### A table of computed minimum optical phonon frequency and Young's modulus for crystals of space group Imm2 that contain nitrogen

We calculated the minimum optical phonon frequency and Young's modulus of 12 crystals of space group Imm2 that contain nitrogen with PET-OMat-S+D3(BJ). The runs were done in UPET. The table below collects the results.

| crystal | min. optical phonon at Γ (cm⁻¹) | Young's modulus (GPa) |
|---|---|---|
| AlB3P2N2 | 32.87 | 79 |
| YScInN3 | 123.58 | 258 |
| Hf3Si3N8 | 72.31 | 130 |
| Zr3Si3N8 | 86.07 | 156 |
| Ge3Sn3N8 | 108.28 | 292 |
| Al2InP2N | 119.98 | 126 |
| Ga2B3PN4 | 147.78 | 388 |
| AlGa4In2N7 | 72.88 | 221 |
| GaB3P2N2 | 22.19 | 77 |
| In2B3PN4 | 58.84 | 232 |
| Zr3Ge3N8 | 93.80 | 196 |
| ScAlGaN3 | 138.49 | 345 |

A higher minimum optical phonon frequency usually goes with a higher Young's modulus in this set. The trend does not hold for Al2InP2N and In2B3PN4. Al2InP2N has a minimum optical phonon frequency of 119.98 cm⁻¹, which is higher than the 58.84 cm⁻¹ of In2B3PN4. Its Young's modulus of 126 GPa is still lower than the 232 GPa of In2B3PN4.